# Crystals of space group P3m1: elastic constant C11, elastic constant C13, lattice parameter a and Poisson's ratio

The following table covers 15 crystals of space group P3m1. The elastic constant C11, elastic constant C13, lattice parameter a and Poisson's ratio given there were calculated in UPET with PET-OMAD-S.

| crystal | C11 (GPa) | C13 (GPa) | a (Å) | Poisson's ratio |
|---|---|---|---|---|
| ZnBeCdTe3 | 74.5 | 30 | 4.27 | 0.31 |
| MgZnSeS | 86.0 | 38 | 3.97 | 0.33 |
| Ga3InB2Sb6 | 89.2 | 33 | 4.11 | 0.29 |
| Ga2In4Sb3P3 | 90.3 | 30 | 4.28 | 0.30 |
| CuBSe2 | 99.8 | 58 | 3.59 | 0.37 |
| Zn6Cd2SeS7 | 105.3 | 44 | 3.88 | 0.33 |
| Zn3Be3Se5S | 120.8 | 37 | 3.76 | 0.28 |
| Al3AsPN | 127.6 | 58 | 3.64 | 0.32 |
| PdPtSnSb | 155.1 | 92 | 4.11 | 0.35 |
| AlGaBP3 | 163.7 | 54 | 3.62 | 0.27 |
| GaInB2N4 | 269.1 | 111 | 2.95 | 0.34 |
| TaWMoP3 | 296.9 | 186 | 3.22 | 0.27 |
| WSi3C4 | 388.6 | 122 | 3.08 | 0.28 |
| ZrNb2CN2 | 432.8 | 209 | 3.15 | 0.29 |
| TaWC | 448.3 | 195 | 3.07 | 0.31 |

There is a general tendency for the elastic constant C13 to be higher where the elastic constant C11 is higher. This does not hold for Ga2In4Sb3P3 and MgZnSeS. The elastic constant C11 of Ga2In4Sb3P3 is higher, at 90.3 GPa against 86.0 GPa, but its elastic constant C13 is lower, at 30 GPa against 38 GPa. Of the crystals in the table, 3 contain carbon. Their mean elastic constant C13 is 175 GPa, while that of the others is 64 GPa.